The table summarizes the volume per atom and minimum direct gap computed for 8 crystals with the spinel structure that contain oxygen, using the LDA method as implemented in VASP. With LDA, volumes are generally underestimated slightly, and densities are correspondingly overestimated.

```
crystal  volume per atom (Å³)  minimum direct gap (eV)
ZnIn2O4                  12.3                     1.39
MgRh2O4                  10.8                     1.04
CaCo2O4                  10.2                     0.98
MgGa2O4                  10.2                     3.50
ZnGa2O4                  10.1                     2.94
MgAl2O4                   9.3                     5.50
ZnAl2O4                   9.2                     4.22
Al2CoO4                   9.2                     0.47
```

For the series ZnAl2O4 9.2 Å³, ZnGa2O4 10.1 Å³, ZnIn2O4 12.3 Å³, obtained by moving one element down its group, each step is accompanied by an increase in volume per atom. A clear connection between volume per atom and minimum direct gap cannot be established from these data.

When the crystals are divided according to whether they contain aluminium, mean volumes per atom of 9.2 Å³ (for the 3 that do) and 10.7 Å³ (for the others) are obtained. MgAl2O4 and Al2CoO4 have nearly the same volume per atom (9.3 Å³ and 9.2 Å³) but clearly different minimum direct gaps (5.50 eV and 0.47 eV).